**Calculated work function and density of states near the Fermi level of films with (010) faces that contain silicon**

Each of the 7 films with (010) faces that contain silicon below appears with its work function and density of states near the Fermi level, computed with PBEsol in VASP.

| crystal | crystal structure | film | work function (eV) | DOS within 0.2 eV of the Fermi level (states/eV per atom) |
|---|---|---|---|---|
| CoNi2PtSi4(010) | – | 12 Å, Co at the surface | 4.728 | 0.44 |
| Pt2SiGe(010) | – | 12 Å, Ge at the surface | 4.724 | 0.45 |
| NiPdSi2(010) | Pmmn | 4.9 Å | 4.502 | 0.46 |
| HfTiSiGe(010) | P2_1/m | 5.5 Å | 3.979 | 0.49 |
| TiSi(010) | Cmmm | 16.4 Å | 3.655 | 0.65 |
| ZrWSi2(010) | Pmc2_1 | 14.9 Å | 3.520 | 0.68 |
| TiPtSi2(010) | – | 11 Å, Si at the surface | 4.039 | 0.76 |

The density of states near the Fermi level ranges from 0.44 states/eV per atom for CoNi2PtSi4(010) to 0.76 states/eV per atom for TiPtSi2(010). In general, a larger work function goes with a lower density of states near the Fermi level in this table, though not in every case.

One case against the tendency: TiPtSi2(010), with a larger work function than TiSi(010) (4.039 eV against 3.655 eV), has a density of states near the Fermi level of 0.76 states/eV per atom, which is higher than the 0.65 states/eV per atom of TiSi(010). Split by whether they contain titanium, the crystals give mean values of density of states near the Fermi level of 0.63 states/eV per atom for the 3 that do and 0.51 states/eV per atom for those that do not.